## Calculated mean nearest-neighbour distance, Grüneisen parameter and shear modulus of crystals that contain germanium

The table lists the mean nearest-neighbour distance, Grüneisen parameter and shear modulus of 11 crystals that contain germanium, calculated with PET-OMAD-S in UPET.

```
crystal        structure  mean nearest-neighbour distance (Å)  Grüneisen parameter at 300 K  shear modulus (GPa)
Hf3Ge              Pm-3n                                 2.77                          1.51                 50.5
GeC          zinc blende                                 1.98                          0.84                141.6
SiGe                P3m1                                 2.38                          0.48                 45.6
Mg8SiGe3           Pm-3m                                 2.74                          1.51                 37.2
Hf4SiGe3S4         I-42m                                 2.61                          1.59                 76.4
Ca3MgGe2           Pn-3m                                 3.02                          1.10                 19.2
SiGe7              P-43m                                 2.43                          0.64                 40.8
NiSiGe      half-Heusler                                 2.39                          1.90                 39.1
Mg8GePb3           Pm-3m                                 2.85                          1.18                 26.7
PtGe2           fluorite                                 2.60                          2.18                 10.2
YGe                 Cmcm                                 2.80                          1.48                 53.3
```

Across this table, shear modulus and Grüneisen parameter vary without a clear connection. At 2.18, the Grüneisen parameter of PtGe2 is the largest. At 0.48, that of SiGe is the smallest.